Elastic constant C44, elastic constant C12 and volume per atom for crystals of space group R-3m: calculated values

For 11 crystals of space group R-3m, the elastic constant C44, elastic constant C12 and volume per atom were calculated with PET-OMat-S, using UPET, and are collected in the following table.

```
crystal,C44 (GPa),C12 (GPa),volume per atom (Å³)
Ti7CN6,172.2,158.9,9.70
Zr2W3N5,162.7,302.0,10.99
Zr4TiN5,160.2,142.1,11.64
GeB4,89.4,100.4,9.58
AlNi2Cu2,58.1,104.7,11.86
Al2Cu3Ru3,39.9,120.9,13.12
GdTaP2Cl2,24.8,72.2,22.16
SiSn,21.8,32.8,27.60
LiScTe2,18.4,19.9,26.18
MnAl2Pt4Ir,17.4,213.2,15.05
Na4HgSb2,3.0,8.0,34.57
```

The elastic constant C44 and the volume per atom broadly run in opposite directions: the crystals with a higher elastic constant C44 mostly have a smaller volume per atom. This does not hold for Zr2W3N5 and GeB4. The elastic constant C44 of Zr2W3N5 is higher (162.7 GPa against 89.4 GPa), but its volume per atom is larger, at 10.99 Å³ against 9.58 Å³. Averaged over the 3 crystals that contain nitrogen, the volume per atom comes to 10.78 Å³. The other crystals give a mean of 20.02 Å³.